### Calculated volume per atom, density and band gap of crystals that contain sulfur

For 10 crystals that contain sulfur, the table lists volume per atom, density and band gap as calculated at the PBEsol+D3 level in SIESTA 5.4.2. The mean atomic mass column comes from the formula alone, not from the calculations.

```
crystal         structure  mean atomic mass (u)  volume per atom (Å³)  density (g/cm³)  band gap (eV)
Ga4Se3S              P3m1                    68                  23.0             4.95           0.88
MgS                P6_3mc                    28                  22.5             2.08           3.46
CdS           zinc blende                    72                  24.3             4.94           1.26
Na4Ag4Te2SeS         I4mm                    74                  21.9             5.61           0.23
GeS2                I-42d                    46                  22.1             3.42           1.80
Al2Ga2Se3S           P3m1                    58                  23.4             4.10           0.89
MgZn3Se2S2           P3m1                    55                  21.1             4.35           1.80
NaLiS2               P3m1                    24                  18.5             2.12           1.06
Li2CuAgS2           P-4m2                    42                  15.3             4.52           0.46
InS                  Pnnm                    73                  22.5             5.43           0.49
```

I find the largest value of band gap for MgS, 3.46 eV, and the smallest for Na4Ag4Te2SeS, 0.23 eV. Crystals with a higher density mostly have a smaller band gap. MgZn3Se2S2 and NaLiS2 go against this: MgZn3Se2S2 has the higher density of the two (4.35 g/cm³ against 2.12 g/cm³), yet its band gap is larger (1.80 eV against 1.06 eV). There is a further exception in my results. For Ga4Se3S I obtain a density of 4.95 g/cm³ and a band gap of 0.88 eV, whereas for Li2CuAgS2 the values are 4.52 g/cm³ and 0.46 eV. So Ga4Se3S has the higher density, yet its band gap is larger than that of Li2CuAgS2. Although the density of MgS (2.08 g/cm³) is close to that of NaLiS2 (2.12 g/cm³), their values of band gap, 3.46 eV and 1.06 eV, are well separated.

The band gaps here come from PBEsol+D3, which usually gives values below the measured ones.